## Calculated band gap and volume per atom of crystals that contain bromine

Please find below the band gap and volume per atom of 6 crystals that contain bromine, which I calculated with PBEsol in VASP.

| crystal | structure | band gap (eV) | volume per atom (Å³) |
|---|---|---|---|
| Ni2AsBr | P-6m2 | 0.000 | 15.7 |
| Cu4I3Br | P-43m | 0.930 | 25.2 |
| CaBrCl | half-Heusler | 4.200 | 26.8 |
| In2AsBr3 | P4/mmm | 0.000 | 29.0 |
| SnBrCl | Cmmm | 1.401 | 33.1 |
| CsRbAgBiBr6 | P4mm | 0.000 | 35.8 |

The band gap does not follow the volume per atom in any clear way here.